Crystals that contain oxygen: band gap, density of states near the Fermi level and volume per atom

Here you will find 15 crystals that contain oxygen, each with its band gap, density of states near the Fermi level and volume per atom as calculated in GPAW 26.7.0 at the PBEsol level.

```json
[
  {"crystal": "VO (rock salt)", "band gap (eV)": 0.0, "DOS within 0.2 eV of the Fermi level (states/eV per atom)": 1.2, "volume per atom (Å³)": 8.903},
  {"crystal": "RhO2 (fluorite)", "band gap (eV)": 0.0, "DOS within 0.2 eV of the Fermi level (states/eV per atom)": 0.5, "volume per atom (Å³)": 9.622},
  {"crystal": "HfNbO4 (P-4m2)", "band gap (eV)": 0.0, "DOS within 0.2 eV of the Fermi level (states/eV per atom)": 0.6, "volume per atom (Å³)": 10.574},
  {"crystal": "MnFe2BiO6 (R3)", "band gap (eV)": 0.0, "DOS within 0.2 eV of the Fermi level (states/eV per atom)": 0.5, "volume per atom (Å³)": 11.353},
  {"crystal": "TiRu2BiO6 (R3)", "band gap (eV)": 0.0, "DOS within 0.2 eV of the Fermi level (states/eV per atom)": 0.7, "volume per atom (Å³)": 11.522},
  {"crystal": "TaFeGe2O6 (P4/mmm)", "band gap (eV)": 0.0, "DOS within 0.2 eV of the Fermi level (states/eV per atom)": 0.4, "volume per atom (Å³)": 11.594},
  {"crystal": "AgMoO3 (cubic perovskite)", "band gap (eV)": 0.0, "DOS within 0.2 eV of the Fermi level (states/eV per atom)": 0.2, "volume per atom (Å³)": 11.618},
  {"crystal": "LaYTi2O6 (P4/mmm)", "band gap (eV)": 0.0, "DOS within 0.2 eV of the Fermi level (states/eV per atom)": 0.4, "volume per atom (Å³)": 11.660},
  {"crystal": "Ca2ReWO6 (Fm-3m)", "band gap (eV)": 0.0, "DOS within 0.2 eV of the Fermi level (states/eV per atom)": 0.3, "volume per atom (Å³)": 11.983},
  {"crystal": "V2SeO2 (I4/mmm)", "band gap (eV)": 0.0, "DOS within 0.2 eV of the Fermi level (states/eV per atom)": 0.5, "volume per atom (Å³)": 12.211},
  {"crystal": "V2GeO (Cmmm)", "band gap (eV)": 0.0, "DOS within 0.2 eV of the Fermi level (states/eV per atom)": 0.7, "volume per atom (Å³)": 12.247},
  {"crystal": "RuWO5 (Amm2)", "band gap (eV)": 0.0, "DOS within 0.2 eV of the Fermi level (states/eV per atom)": 0.2, "volume per atom (Å³)": 12.732},
  {"crystal": "ZnSnO2 (C2/m)", "band gap (eV)": 0.0, "DOS within 0.2 eV of the Fermi level (states/eV per atom)": 0.1, "volume per atom (Å³)": 12.936},
  {"crystal": "BaTaNb2O6 (Cm)", "band gap (eV)": 0.0, "DOS within 0.2 eV of the Fermi level (states/eV per atom)": 0.3, "volume per atom (Å³)": 13.760},
  {"crystal": "Ba2CdHgO4 (P4/mmm)", "band gap (eV)": 0.0, "DOS within 0.2 eV of the Fermi level (states/eV per atom)": 0.2, "volume per atom (Å³)": 20.240}
]
```

As a rule, the volume per atom goes down as the density of states near the Fermi level goes up, though not in every case. V2GeO and TaFeGe2O6 go against this: V2GeO has a density of states near the Fermi level of 0.7 states/eV per atom and TaFeGe2O6 one of 0.4 states/eV per atom, but the volume per atom is 12.247 Å³ for V2GeO and 11.594 Å³ for TaFeGe2O6, so that of V2GeO is larger. The largest volume per atom belongs to Ba2CdHgO4, and the smallest to VO.